A table of crystals that contain manganese with their maximum zone-centre phonon frequency without LO shift, maximum atomic spin moment and degree of spin polarisation near the Fermi level

Using VASP 6.6.1 with PBE, the maximum zone-centre phonon frequency without LO shift, maximum atomic spin moment and degree of spin polarisation near the Fermi level were calculated for each of 8 crystals that contain manganese, and the table records the results.

\begin{tabular}{lrrr}
\hline
crystal & max. phonon at Γ, no LO shift (cm⁻¹) & max. spin moment of an atom (μB) & degree of spin polarisation (\%) \\
\hline
Mn2TeSe (P4/mmm) & 189.0 & 4.24 & 15.28 \\
MnCdTe2 (P-3m1) & 149.2 & 4.21 & 12.21 \\
MnAg2Sn (Heusler) & 132.5 & 3.95 & 34.70 \\
MnPtSb (half-Heusler) & 167.9 & 3.87 & 65.22 \\
MnCd (CsCl type) & 172.1 & 3.71 & 61.59 \\
MnPtSi (half-Heusler) & 259.8 & 3.25 & 38.92 \\
MnNiH4 (Cmmm) & 1514.4 & 3.19 & 16.03 \\
Mn3GaN (Pm-3m) & 573.3 & 1.03 & 29.79 \\
\hline
\end{tabular}

Reading down the column, we found the highest maximum zone-centre phonon frequency without LO shift for MnNiH4 (1514.4 cm⁻¹) and the lowest maximum zone-centre phonon frequency without LO shift for MnAg2Sn (132.5 cm⁻¹). The table showed a tendency for the maximum atomic spin moment to be smaller in crystals whose maximum zone-centre phonon frequency without LO shift was higher. For Mn2TeSe compared with MnAg2Sn, the tendency was reversed. The maximum zone-centre phonon frequency without LO shift was 189.0 cm⁻¹ against 132.5 cm⁻¹, while the maximum atomic spin moment was 4.24 μB against 3.95 μB, so Mn2TeSe had the higher maximum zone-centre phonon frequency without LO shift and still the larger maximum atomic spin moment.